This table holds calculated values, not measured ones: the maximum shift of a host atom, outward shift of the neighbours and defect formation energy of 12 point defects in crystals that contain antimony, obtained with PBEsol in VASP 6.6.1.

| crystal | crystal structure | defect | max. shift of a host atom (Å) | mean outward shift of neighbours (Å) | defect formation energy (eV) |
|---|---|---|---|---|---|
| SrZrPd2Sb2 | R3m | Zr vacancy, cell of 23 atoms | 1.5 | −0.4 | 3.3 |
| In2SbAs | P3m1 | Sb-on-As antisite, cell of 36 atoms | 0.1 | 0.1 | 0.2 |
| Al4Sb2AsP | Cm | P vacancy, cell of 31 atoms | 1.3 | −0.4 | 3.4 |
| Mg3Sb2 | C2/m | Mg vacancy (6-fold site), −2% biaxial strain in the (10-10) plane, cell of 29 atoms | 0.1 | 0.0 | 1.8 |
| PdSb2 | Pa-3 | Sb-on-Pd antisite, cell of 24 atoms | 0.2 | 0.2 | 2.6 |
| Al2SbAs | R3m | Al vacancy (next to 1 As and 3 Sb), cell of 27 atoms | 0.4 | −0.4 | 2.2 |
| NiSbS | P2_13 | S vacancy, cell of 23 atoms | 0.5 | −0.1 | 2.1 |
| Al2Ga2Sb3P | Amm2 | Ga-on-Al antisite (next to 2 P and 2 Sb), cell of 32 atoms | 0.0 | 0.0 | 0.2 |
| AlB4Sb4N | R3m | Al-on-B antisite (site 3 of 4), cell of 30 atoms | 0.3 | 0.2 | 1.2 |
| Mg4InSb | R-3m | Mg-on-In antisite, cell of 24 atoms | 0.0 | 0.0 | 1.4 |
| AlGa4Sb3As2 | R3m | Sb vacancy (next to 1 Al and 3 Ga), cell of 29 atoms | 0.7 | −0.4 | 2.7 |
| Al2Ga2Sb3As | Pm | Sb vacancy (site 3 of 3), cell of 31 atoms | 0.9 | −0.4 | 2.4 |

A higher defect formation energy usually goes with a larger maximum shift of a host atom here. Compare the Sb-on-Pd antisite in PdSb2 with the S vacancy in NiSbS. Although the Sb-on-Pd antisite in PdSb2 has the higher defect formation energy, 2.6 eV against 2.1 eV, its maximum shift of a host atom of 0.2 Å is smaller than that of the S vacancy in NiSbS, 0.5 Å.

The defect energies assume that atoms are exchanged with the pure elements, and the defects carry no charge.